Density, band gap, effective hole mass and mean nearest-neighbour distance across crystals of space group I-4

This memo reports density, band gap, effective hole mass and mean nearest-neighbour distance for 16 crystals of space group I-4. All values come from PBE calculations in CP2K 2026.2.

```
crystal     density (g/cm³)  band gap (eV)  hole mass (mₑ)  mean nearest-neighbour distance (Å)
GaAuGeSe4              5.98           0.50           0.179                               2.4697
Si4GeC5                3.76           1.71           0.476                               1.9029
GeSnSe4                4.37           1.42           0.505                               2.4312
TiSnSe4                4.16           0.53           0.705                               2.4475
Li2AlInS4              2.70           2.79           0.755                               2.3491
YPS4                   2.84           1.72           0.786                               2.1775
ZnHgSiS4               4.29           1.73           0.812                               2.2420
ZrSi4C5                3.79           1.88           1.308                               1.9254
KLaZrHfO6              6.49           3.68           1.333                               2.1932
YV2BiO8                5.74           2.42           1.494                               1.8553
Zr2SiGeO8              5.42           3.88           1.565                               1.8055
Hf5GeN8                9.83           1.80           1.572                               1.9753
CaMgWMoO8              5.23           3.15           2.061                               1.8971
ZrHfTiGeO8             6.64           3.15           2.127                               1.8853
ZrTiSn2O8              6.03           2.09           2.689                               1.9738
CrAgMoBiO8             5.99           1.35           6.385                               1.8612
```

CrAgMoBiO8 tops the table in effective hole mass with 6.385 mₑ. GaAuGeSe4 sits at the bottom with 0.179 mₑ. Crystals with a larger mean nearest-neighbour distance mostly have a smaller effective hole mass.

One exception is ZnHgSiS4 compared with Si4GeC5. Its mean nearest-neighbour distance is larger (2.2420 Å against 1.9029 Å), while its effective hole mass is larger (0.812 mₑ against 0.476 mₑ). Splitting the table, the 7 crystals that contain oxygen give a mean effective hole mass of 2.522 mₑ, the remaining ones 0.789 mₑ. YV2BiO8 and CrAgMoBiO8 share almost the same mean nearest-neighbour distance (1.8553 Å, 1.8612 Å) and still differ clearly in effective hole mass (1.494 mₑ, 6.385 mₑ).